Calculations with PBEsol in GPAW 26.7.0 with local orbitals yield the band gaps of 8 crystals that contain scandium, which the table collects. The crystal structures had been relaxed beforehand with r2SCAN. Only the mean atomic mass comes from the formula. It is not an outcome of the calculations.

| crystal | structure | mean atomic mass (u) | band gap (eV) |
|---|---|---|---|
| ScP2S4I | P4/mmm | 45.3 | 0.0 |
| ScS | rock salt | 38.5 | 0.0 |
| ScBi2S4I | P4/mmm | 89.8 | 0.0 |
| ScAs2S4I | P4/mmm | 56.2 | 0.0 |
| ScAg2SbS4 | P2/m | 63.8 | 0.2 |
| ScAg2BiS4 | P2/m | 74.7 | 0.7 |
| ScInAg2S4 | P2/m | 63.0 | 0.8 |
| ScOF | P2_1/c | 26.7 | 4.4 |

The table shows no clear relation between mean atomic mass and band gap.